For 7 crystals that contain phosphorus, densities of states near the Fermi level were calculated with rVV10, using VASP. The results are collected below. The geometries come from a prior relaxation with PBE+D3(BJ). The mean atomic mass is not a calculated result. It follows from the chemical formula.

| crystal | structure | DOS within 0.2 eV of the Fermi level (states/eV per atom) | mean atomic mass (u) |
|---|---|---|---|
| WMoP2Br2 | P-6m2 | 0.9 | 84 |
| MoPF | P-6m2 | 0.8 | 49 |
| WMoP2Cl2 | P-6m2 | 0.7 | 69 |
| WMoP2I2 | P-6m2 | 0.7 | 99 |
| In2B2PN3 | P3m1 | 0.3 | 41 |
| Ga2B2PN3 | P3m1 | 0.2 | 29 |
| Al2B2PN3 | P3m1 | 0.2 | 19 |

For most crystals, the higher the mean atomic mass, the higher the density of states near the Fermi level. WMoP2I2 and MoPF go against this. WMoP2I2 has the higher mean atomic mass (99 u against 49 u), yet its density of states near the Fermi level, 0.7 states/eV per atom, is lower than that of MoPF, 0.8 states/eV per atom. The 4 crystals that contain molybdenum have a mean density of states near the Fermi level of 0.8 states/eV per atom, the others one of 0.2 states/eV per atom.